Using SevenNet with SevenNet-l3i5, we calculated the minimum optical phonon frequency and density for 14 crystals of two elements. The table shows what came out.

| crystal | structure | min. optical phonon at Γ (cm⁻¹) | density (g/cm³) |
|---|---|---|---|
| NbPt8 | I4/mmm | 81.72 | 19.142 |
| Pt2Rh | CdI2 type | 52.17 | 17.733 |
| TiW6 | C2/m | 69.26 | 16.806 |
| Ru3Si | Fm-3m | 65.99 | 10.137 |
| NiMo | P4/mmm | 137.47 | 9.752 |
| Ni3Pd | P2_1/m | 101.73 | 9.677 |
| NiAg | R-3m | 101.00 | 9.417 |
| Co7Cu | P4/mmm | 115.39 | 8.971 |
| InN | wurtzite | 85.50 | 6.638 |
| NaAg2 | cubic Laves | 48.56 | 6.056 |
| Ge3Sn | P-3m1 | 33.86 | 5.241 |
| Sb3S4 | P6_3/m | −40.78 | 4.480 |
| Si5Ge7 | P3m1 | 41.51 | 4.019 |
| Mg2Si | antifluorite | 192.51 | 1.980 |

Of the crystals in the table, NbPt8 has the highest density, at 19.142 g/cm³, and Mg2Si has the lowest density, at 1.980 g/cm³. For these crystals, the minimum optical phonon frequency and the density seem to vary independently of each other. Taking only the 3 crystals that contain silicon, we get a mean density of 5.379 g/cm³. The other crystals give 10.356 g/cm³.

Negative values in the phonon table should be read as imaginary frequencies, and any imaginary frequency tells us the structure is not stable in the form given here.